**Calculated values of net spin moment per atom, density and volume per atom: crystals that contain chromium**

For each of the 8 crystals that contain chromium below, the net spin moment per atom, density and volume per atom were calculated with LDA, using GPAW.

| crystal | net moment per atom (μB) | density (g/cm³) | volume per atom (Å³) |
|---|---|---|---|
| CrPt5 (Cmmm) | 0.37 | 20.0 | 14.22 |
| Cr2SiGeTe6 (R3) | 0.60 | 6.3 | 25.48 |
| CrAgTeSe (R3m) | 0.75 | 7.1 | 21.44 |
| Ti2Cr2SiC3 (P3m1) | 0.03 | 5.5 | 10.03 |
| MnCrAl2 (Heusler) | 1.06 | 5.3 | 12.49 |
| Cr2O3 (R-3c) | 0.00 | 5.7 | 8.89 |
| Nb2Cr2SiC3 (P3m1) | 0.13 | 6.9 | 10.64 |
| LiCrS2 (P-3m1) | 0.75 | 3.5 | 14.71 |

On the whole, the volume per atom tends to be larger where the net spin moment per atom is larger. MnCrAl2 and Cr2SiGeTe6 run against this trend. The net spin moment per atom of MnCrAl2 is larger (1.06 μB versus 0.60 μB), while its volume per atom is smaller (12.49 Å³ versus 25.48 Å³). Crystals that contain silicon, of which there are 3, have a mean net spin moment per atom of 0.25 μB. The rest average 0.59 μB. LDA usually gives volumes slightly smaller than measured, and so densities slightly too high.